Surface energy and mean nearest-neighbour distance in a set of films with (010) faces

We calculated the surface energy and mean nearest-neighbour distance of 11 films with (010) faces with r2SCAN, using VASP 6.6.1. The results are summarized in the table.

<table>
<tr><th>crystal</th><th>crystal structure</th><th>film</th><th>surface energy (J/m²)</th><th>mean nearest-neighbour distance (Å)</th></tr>
<tr><td>Ga3AlN4(010)</td><td>Cm</td><td>7.9 Å</td><td>2.107</td><td>1.8734</td></tr>
<tr><td>MgZnO2(010)</td><td>Pmc2_1</td><td>16.8 Å</td><td>1.446</td><td>1.9415</td></tr>
<tr><td>Mg2TaN3(010)</td><td>C2/m</td><td>4.6 Å</td><td>3.764</td><td>2.0675</td></tr>
<tr><td>TiTaAl2C4(010)</td><td>C2/m</td><td>7.7 Å</td><td>2.876</td><td>2.0941</td></tr>
<tr><td>Hf4NbC3N2(010)</td><td>Imm2</td><td>6.8 Å</td><td>1.758</td><td>2.2008</td></tr>
<tr><td>Y2O3(010)</td><td>Pccn</td><td>6.1 Å</td><td>1.074</td><td>2.2112</td></tr>
<tr><td>CoNiGe2(010)</td><td>Pmn2_1</td><td>15.9 Å</td><td>2.397</td><td>2.3262</td></tr>
<tr><td>TaNb3As2P2(010)</td><td>Cm</td><td>8.4 Å</td><td>2.612</td><td>2.4852</td></tr>
<tr><td>Ca2AuN(010)</td><td>Cmcm</td><td>9.7 Å</td><td>0.670</td><td>2.5096</td></tr>
<tr><td>Al2Ru(010)</td><td>Fddd</td><td>8.0 Å</td><td>2.584</td><td>2.5285</td></tr>
<tr><td>Ti2SiGe(010)</td><td>C2/m</td><td>9.1 Å</td><td>1.629</td><td>2.6119</td></tr>
</table>

Among these crystals, Mg2TaN3(010) has the highest surface energy (3.764 J/m²) and Ca2AuN(010) the lowest (0.670 J/m²). The mean nearest-neighbour distance does not follow the surface energy in any clear way across this set.